### Mean nearest-neighbour distance and surface energy of films that contain nickel

The mean nearest-neighbour distance and surface energy of 8 films that contain nickel follow. They were calculated with UPET, using PET-OMat-S.

| crystal | crystal structure | film | mean nearest-neighbour distance (Å) | surface energy (J/m²) |
|---|---|---|---|---|
| Al3CoNiPt(110) | P4mm | 4.1 Å | 2.481 | 1.659 |
| NiPt(11-20) | WC type | 9.4 Å | 2.582 | 2.173 |
| NiS2(110) | Pa-3 | 5.9 Å | 2.117 | 0.522 |
| NiRu(110) | P4/mmm | 9.0 Å | 2.520 | 2.448 |
| Ni2SiGe(010) | P2_1/m | 3.4 Å | 2.245 | 1.284 |
| LaNi2Ge2(100) | I4/mmm | 6.2 Å | 2.479 | 1.182 |
| NiSi(001) | Pnma | 5.5 Å | 2.262 | 1.791 |
| NiPd2IrGe2(100) | P4/nmm | 3.7 Å | 2.462 | 1.315 |

- The highest surface energy belongs to NiRu(110), at 2.448 J/m². The lowest surface energy belongs to NiS2(110), at 0.522 J/m².
- In most cases a higher surface energy goes with a larger mean nearest-neighbour distance. This is a tendency, not a law.
- An exception: NiSi(001) has a higher surface energy than LaNi2Ge2(100) (1.791 J/m² against 1.182 J/m²). Its mean nearest-neighbour distance is smaller all the same (2.262 Å against 2.479 Å).